## Computed volume per atom, formation energy and density of selected crystals that contain arsenic

This table collects calculated volume per atom, formation energy and density for 10 crystals that contain arsenic, obtained with PBE in GPAW. The mean atomic mass is taken from the formula, so it is not an output of the calculations.

```
crystal,structure,mean atomic mass (u),volume per atom (Å³),formation energy (eV/atom),density (g/cm³)
NiAs,rock salt,66.81,14.869,-0.0205,7.5
AlGa2InSb3As,Cm,90.18,29.917,-0.1686,5.0
AlTlAsP,Pmm2,84.31,25.691,-0.1772,5.4
AlGaInSb2As,Cm,88.33,29.712,-0.1948,4.9
Ta5As6,P6_3/mcm,123.12,18.837,-0.2046,10.9
Ga4AsP3,Amm2,55.84,21.938,-0.3901,4.2
Na3AsTe4,P-42_1c,81.79,31.185,-0.4837,4.4
SrCaFe4As4,Cmmm,65.08,17.600,-0.5024,6.1
LiGaAsI,R3m,69.62,27.917,-0.6845,4.1
TaNbAsP,Cm,94.94,16.791,-0.8059,9.4
```

Na3AsTe4 has the largest volume per atom in the table, 31.185 Å³, and NiAs has the smallest, 14.869 Å³. Crystals with a larger volume per atom mostly have a lower density. The tendency does not hold for AlGa2InSb3As and Ga4AsP3. Although the volume per atom of AlGa2InSb3As is larger (29.917 Å³ against 21.938 Å³), its density is higher (5.0 g/cm³ against 4.2 g/cm³). AlGa2InSb3As has the larger volume per atom, yet it is the denser of the two. This is because its atoms are heavier on average, 90.18 u against 55.84 u for Ga4AsP3. Since PBE usually gives slightly too large volumes, the densities here are likely slightly too low.